**Calculated mean nearest-neighbour distance, density and formation energy of crystals that contain indium**

We calculated mean nearest-neighbour distance, density and formation energy for 10 crystals that contain indium with r2SCAN+D4. The unnamed code was used for all runs. The results are listed below.

```
crystal   structure  mean nearest-neighbour distance (Å)  density (g/cm³)  formation energy (eV/atom)
Li3InO2        Cmme                                1.877            3.339                      -1.335
In5Sb2P3        R3m                                2.618            5.206                      -0.249
GaIn2As3       P3m1                                2.538            5.517                      -0.370
BeInN        P2_1/c                                1.876            5.777                      -0.501
In6AsPN4       P3m1                                2.243            6.287                      -0.049
LaInO        P4/nmm                                2.631            6.301                      -2.310
AlIn3O6          Cm                                1.988            6.461                      -2.101
In2O3          Ia-3                                2.135            7.084                      -1.900
InAg3O2        Cmme                                2.108            7.246                      -0.246
InAu3O2        Cmme                                2.075           10.909                      -0.121
```

Of all crystals listed, LaInO has the largest mean nearest-neighbour distance (2.631 Å) and BeInN the smallest (1.876 Å). We find no clear trend of the density with the mean nearest-neighbour distance in this set.